This entry records density of states near the Fermi level and lattice parameter a for 8 crystals of the NiAs type. None of the values are measured: each comes from an SCAN calculation in VASP 6.6.1.

```
crystal	DOS within 0.2 eV of the Fermi level (states/eV per atom)	a (Å)
SiC	0.08	2.853
TaS	0.57	3.224
PtSb	0.40	4.162
NiSn	0.49	3.930
SiGe	0.33	3.743
VS	0.73	3.162
RhSn	0.36	3.912
NbS	0.65	3.300
```

The largest lattice parameter a in the table belongs to PtSb (4.162 Å), and the smallest to SiC (2.853 Å). In this table there is no clear relation between lattice parameter a and density of states near the Fermi level. The lattice parameter a shows no steady trend down the group in VS 3.162 Å, NbS 3.300 Å, TaS 3.224 Å, although the rest of the formula stays the same. The 3 crystals that contain sulfur have a mean lattice parameter a of 3.229 Å, against 3.720 Å for the others.